Computed values for crystals that contain gallium: minimum direct gap and mean nearest-neighbour distance

For 12 crystals that contain gallium, the minimum direct gap and mean nearest-neighbour distance were calculated with r2SCAN, using VASP, and are collected in the table below.

```json
[
  {"crystal": "Zn2Al3GaO8 (R-3m)", "minimum direct gap (eV)": 4.32, "mean nearest-neighbour distance (Å)": 1.93},
  {"crystal": "AlGa5N6 (Cm)", "minimum direct gap (eV)": 2.68, "mean nearest-neighbour distance (Å)": 1.93},
  {"crystal": "AlGa3In2N6 (P3m1)", "minimum direct gap (eV)": 0.89, "mean nearest-neighbour distance (Å)": 1.96},
  {"crystal": "LuGaO3 (P6_3/mmc)", "minimum direct gap (eV)": 3.31, "mean nearest-neighbour distance (Å)": 1.99},
  {"crystal": "Ga2CS (P3m1)", "minimum direct gap (eV)": 1.67, "mean nearest-neighbour distance (Å)": 2.07},
  {"crystal": "ScAlGa2N4 (Cmmm)", "minimum direct gap (eV)": 1.00, "mean nearest-neighbour distance (Å)": 2.08},
  {"crystal": "Ga2Se2S (Imm2)", "minimum direct gap (eV)": 1.87, "mean nearest-neighbour distance (Å)": 2.30},
  {"crystal": "ZnGa4As4S (R3m)", "minimum direct gap (eV)": 1.02, "mean nearest-neighbour distance (Å)": 2.41},
  {"crystal": "Ga7As6P (R3)", "minimum direct gap (eV)": 1.14, "mean nearest-neighbour distance (Å)": 2.42},
  {"crystal": "GaInSbP (R3m)", "minimum direct gap (eV)": 0.35, "mean nearest-neighbour distance (Å)": 2.48},
  {"crystal": "Sc2GaInS6 (P-6m2)", "minimum direct gap (eV)": 0.53, "mean nearest-neighbour distance (Å)": 2.50},
  {"crystal": "AlGaIn2As4 (P-42m)", "minimum direct gap (eV)": 0.74, "mean nearest-neighbour distance (Å)": 2.51}
]
```

On the whole, the minimum direct gap and the mean nearest-neighbour distance move in opposite directions: where the minimum direct gap is larger, the mean nearest-neighbour distance is mostly smaller. Compare Ga2Se2S with AlGa3In2N6: the minimum direct gap is larger for Ga2Se2S (1.87 eV) than for AlGa3In2N6 (0.89 eV), while the mean nearest-neighbour distance of Ga2Se2S (2.30 Å) is larger than that of AlGa3In2N6 (1.96 Å). This is an exception to the tendency.